Crystals of space group Amm2, density and volume per atom

Below are density and volume per atom for 9 crystals of space group Amm2. The values were computed with EAM, using LAMMPS. The mean atomic mass is not a calculated result. It follows from the formula.

```
crystal      density (g/cm³)  volume per atom (Å³)  mean atomic mass (u)
Fe6CoNi                 8.10                11.604                    57
Fe6CoPt                10.64                11.496                    74
Co9Cu                   8.81                11.192                    59
Co2Ni2PdPt3            15.03                12.800                   116
Fe7Co5NiPt              9.74                11.438                    67
TaW                    18.04                16.792                   182
Fe4NiCu2Pt             10.73                11.694                    76
Fe3Ni5                  8.52                11.228                    58
Fe6CoPd                 8.70                11.937                    63
```

Mean atomic mass and density tend to rise together: where mean atomic mass is higher, density is mostly higher. Against the tendency: mean atomic mass 63 u for Fe6CoPd and 59 u for Co9Cu, density 8.70 g/cm³ and 8.81 g/cm³. The density of Fe6CoPd is thus lower despite its higher mean atomic mass.